The table below lists the maximum gap near the Fermi level and defect formation energy of 11 point defects in crystals that contain copper. I calculate all values with PBE in VASP 6.6.1.

| crystal | crystal structure | defect | max. gap near the Fermi level (eV) | defect formation energy (eV) |
|---|---|---|---|---|
| Cu2O | Pn-3m | Cu vacancy, cell of 47 atoms | 0.531 | −0.2 |
| LaCuO2 | R-3m | La-on-Cu antisite, cell of 32 atoms | 1.555 | 0.1 |
| ScInCu2O4 | P2/m | In-on-Cu antisite (site 2 of 2), cell of 32 atoms | 0.662 | 0.5 |
| KCuH3 | I4/mcm | Cu vacancy, cell of 29 atoms | 1.007 | 0.6 |
| RbLiCu2Te2 | P-3m1 | Cu-on-Li antisite, cell of 24 atoms | 0.308 | 1.6 |
| LiCuO | C2/m | Cu-on-Li antisite (5-fold site), cell of 24 atoms | 1.227 | 1.9 |
| AlCuSeS | Cm | S vacancy, −2.25% biaxial strain in the (11-20) plane, cell of 35 atoms | 0.629 | 2.0 |
| KNb2CuO6 | R32 | K vacancy, cell of 39 atoms | 1.032 | 2.2 |
| GaCuW2O8 | P2 | O interstitial, cell of 25 atoms | 0.884 | 2.3 |
| NaCuO | I4/mmm | O vacancy, cell of 35 atoms | 1.429 | 3.9 |
| GaCuO2 | P6_3/mmc | Ga vacancy, −1% biaxial strain in the (0001) plane, cell of 31 atoms | 0.983 | 6.6 |

The Cu-on-Li antisite in RbLiCu2Te2 has the smallest maximum gap near the Fermi level, 0.308 eV, and the La-on-Cu antisite in LaCuO2 the largest, 1.555 eV. Sorting by maximum gap near the Fermi level does not bring the defect formation energy into any clear order in this set. The mean maximum gap near the Fermi level is 1.038 eV among the crystals that contain oxygen (there are 8) and 0.648 eV among the others. I treat the defects as neutral and take their energies for atoms exchanged with the pure elements.